### Point defects in crystals that contain copper: maximum shift of a host atom, defect formation energy and outward shift of the neighbours

For this table I ran VASP 6.6.1 with PBEsol on 10 point defects in crystals that contain copper and took their maximum shift of a host atom, defect formation energy and outward shift of the neighbours from the output.

```
crystal,crystal structure,defect,max. shift of a host atom (Å),defect formation energy (eV),mean outward shift of neighbours (Å)
Al4CoCu,P4/mmm,"Co-on-Al antisite, cell of 24 atoms",0.56,0.217,-0.198
Cu3Pt,Cu3Au type,"Cu-on-Pt antisite, cell of 32 atoms",0.03,-0.071,-0.031
ZnNiCu2,P4/mmm,"Cu-on-Zn antisite, −1.6% biaxial strain in the (001) plane, cell of 32 atoms",0.02,0.517,-0.013
CsCu4S3,P4/mmm,"Cs vacancy, cell of 31 atoms",0.03,2.330,0.004
ScZrCu2,P4/mmm,"Sc-on-Cu antisite, cell of 32 atoms",0.15,1.361,0.016
Ga2InCuO4,P-6m2,"Cu-on-Ga antisite, cell of 32 atoms",0.04,3.609,0.032
MgCu2,cubic Laves,"Mg-on-Cu antisite, cell of 24 atoms",0.08,0.920,0.048
GaCuSe2,I-42d,"Se vacancy, cell of 31 atoms",0.64,2.599,0.064
LuCu5,I-4m2,"Lu-on-Cu antisite (6-fold site), −2% biaxial strain in the (001) plane, cell of 24 atoms",0.19,2.744,0.099
GaCuS2,R-3m,"Ga vacancy, cell of 27 atoms",0.22,1.363,0.206
```

There is a loose tendency for crystals with a larger outward shift of the neighbours to have a higher defect formation energy too. I'd point out the Ga vacancy in GaCuS2 and the Cu-on-Ga antisite in Ga2InCuO4 as a counterexample. The Ga vacancy in GaCuS2 has an outward shift of the neighbours of 0.206 Å and the Cu-on-Ga antisite in Ga2InCuO4 one of 0.032 Å, while their defect formation energies are 1.363 eV and 3.609 eV, so the defect formation energy of the Ga vacancy in GaCuS2 is lower. Among the 3 crystals that contain gallium, the mean outward shift of the neighbours is 0.101 Å, compared with -0.011 Å for the remaining ones. For the defect energies, atoms are exchanged with the pure elements, and the defects carry no charge.